**Crystals of space group R-3m: effective hole mass and minimum direct gap**

Here we look at 7 crystals of space group R-3m. The table shows their effective hole mass and minimum direct gap. We calculated these values with r2SCAN+rVV10, using VASP. The crystal structures were relaxed before these calculations. This was done with another method, r2SCAN.

| crystal | hole mass (mₑ) | minimum direct gap (eV) |
|---|---|---|
| ZnGeO2 | 0.66 | 0.9 |
| Al2CO | 0.62 | 1.2 |
| ZrPbN2 | 0.33 | 1.3 |
| Sc5Al3N8 | 0.45 | 1.9 |
| K2LiLuCl6 | 1.60 | 5.7 |
| Rb2LiLuCl6 | 1.68 | 5.8 |
| Cs2LiLuCl6 | 1.89 | 5.9 |

The minimum direct gap is largest for Cs2LiLuCl6. Its value is 5.9 eV. The minimum direct gap is smallest for ZnGeO2. Its value is 0.9 eV. Now compare the minimum direct gap with the effective hole mass. Crystals with a larger minimum direct gap mostly have a larger effective hole mass as well. This is a tendency, not a strict rule.

The trend has exceptions, and ZrPbN2 and ZnGeO2 are one example. ZrPbN2 has a larger minimum direct gap than ZnGeO2 (1.3 eV versus 0.9 eV). Still, the effective hole mass of ZrPbN2 is smaller (0.33 mₑ versus 0.66 mₑ). Now split the table into two groups. 3 crystals contain chlorine. Their mean minimum direct gap is 5.8 eV. The remaining crystals have a mean minimum direct gap of 1.3 eV.